Calculations with SCAN in GPAW provided the lattice parameter a and Fermi velocity for the 10 crystals with the hcp structure in the following table.

| crystal | a (Å) | mean Fermi velocity (×10⁵ m/s) |
|---|---|---|
| Al | 2.8026 | 15.223 |
| In | 3.3561 | 14.518 |
| Au | 2.8793 | 13.462 |
| Tl | 3.5466 | 11.405 |
| Ru | 2.6976 | 7.286 |
| Nb | 2.8378 | 5.044 |
| Hf | 3.1678 | 4.000 |
| Y | 3.6706 | 2.760 |
| Pd | 2.7378 | 2.633 |
| Sc | 3.3287 | 2.324 |

The lattice parameter a ranges from 2.6976 Å for Ru to 3.6706 Å for Y. Between Fermi velocity and lattice parameter a, the table shows no evident trend.